Calculated densities of crystals that contain nickel

Calculations with PBE in CP2K gave the densities of 9 crystals that contain nickel. The table shows the results. The mean atomic mass is not a calculated result. It follows from the formula.

```
crystal,mean atomic mass (u),density (g/cm³)
Al3Ni (Cu3Au type),34.91,4.1
Mg3Ni3As4 (P-43m),54.87,4.8
CaNi2As2 (I4/mmm),61.46,6.0
NiSi (P4/mmm),43.39,6.3
Ni4SiGe3 (Pm),60.09,7.4
NiPtS2 (Pmmm),79.47,7.5
Ti2Ni3PtSi2 (Pm),65.38,8.2
TiNi3Cu3W (Pmm2),74.80,9.7
Al4NiPtIrRu (Pmmm),81.87,10.1
```

The mean atomic mass tends to follow the density. When the density is higher, the mean atomic mass is mostly higher. An exception is NiSi. Its density of 6.3 g/cm³ is higher than the 4.8 g/cm³ of Mg3Ni3As4. Its mean atomic mass of 43.39 u is lower than the 54.87 u of Mg3Ni3As4.

The volume per atom of Mg3Ni3As4 is 19.16 Å³, against 11.39 Å³ for NiSi. This explains why Mg3Ni3As4 is the less dense of the two, even with its heavier atoms. Ni4SiGe3 and NiPtS2 have nearly the same density, 7.4 g/cm³ and 7.5 g/cm³. Their mean atomic mass differs clearly: 60.09 u against 79.47 u. In this table, the density of Al4NiPtIrRu is the highest, at 10.1 g/cm³. That of Al3Ni is the lowest, at 4.1 g/cm³. Among these crystals, 3 contain platinum. Their mean density is 8.6 g/cm³. For the rest it is 6.4 g/cm³. Volumes from PBE are usually slightly larger than measured ones, so densities are slightly too low.